# Table of band gaps for crystals of space group P1

Using the unnamed code and HSE06, we obtained the band gaps of 13 crystals of space group P1, listed in the table that follows. Before the calculations reported here, each structure was relaxed with PBE. The mean atomic mass in the table is not a calculated quantity. It follows directly from the chemical formula.

| crystal | band gap (eV) | mean atomic mass (u) |
|---|---|---|
| AlGa4Sb3AsP | 0.977 | 78 |
| AlGaIn2Se3S3 | 0.879 | 66 |
| ZrHf3O8 | 5.473 | 63 |
| AlGaIn2SeS5 | 1.375 | 57 |
| Zr3HfO8 | 5.266 | 48 |
| ZrHfTi2N4O2 | 2.826 | 45 |
| TaAlO4 | 5.176 | 45 |
| Si3GeSn2C4 | 1.443 | 44 |
| ZnNiO2 | 2.335 | 39 |
| Na3LiFe4S8 | 2.523 | 35 |
| Mg2Zn2Si4P5N3 | 1.969 | 31 |
| Mg2Zn2Si4P3N5 | 2.666 | 28 |
| Li2TiCoO4 | 2.810 | 23 |

Knowing the mean atomic mass of a crystal in this set says little about its band gap. The band gap ranges from 0.879 eV for AlGaIn2Se3S3 to 5.473 eV for ZrHf3O8. Splitting the table, we find a mean band gap of 4.522 eV for the 3 crystals that contain zirconium and of 2.215 eV for all others.